**Crystals that contain manganese: maximum atomic spin moment, formation energy and density of states near the Fermi level**

For 11 crystals that contain manganese, maximum atomic spin moment, formation energy and density of states near the Fermi level as calculated with LDA using SIESTA.

```
crystal	max. spin moment of an atom (μB)	formation energy (eV/atom)	DOS within 0.2 eV of the Fermi level (states/eV per atom)
MnSi (zinc blende)	2.22	0.970	0.73
MnCr3Te4 (P2/m)	3.48	0.167	0.75
Mn2AuPd (Heusler)	3.76	0.163	0.67
Mn3Ge (Cu3Au type)	1.56	0.026	1.12
Mn2FeNi3 (Cmmm)	2.18	0.022	1.37
MnFe2Co (P4/mmm)	0.00	-0.050	1.50
Mn3GaC (Pm-3m)	1.20	-0.137	0.79
MnGaSe2I (P2/m)	4.01	-0.195	0.42
MnFe2CoB2 (Fmm2)	1.35	-0.428	0.93
MnSi (NiAs type)	0.00	-0.430	0.91
MnCu2SnS4 (I-42m)	3.72	-0.474	0.29
```

On the whole, the larger the maximum atomic spin moment, the lower the density of states near the Fermi level. Mn2FeNi3 and Mn3GaC go against this. Mn2FeNi3 has the larger maximum atomic spin moment (2.18 μB against 1.20 μB) but a higher density of states near the Fermi level (1.37 states/eV per atom against 0.79 states/eV per atom). The tendency also fails for Mn3Ge and MnSi (NiAs type): with a larger maximum atomic spin moment than MnSi (NiAs type) (1.56 μB against 0.00 μB), Mn3Ge still has a higher density of states near the Fermi level (1.12 states/eV per atom against 0.91 states/eV per atom).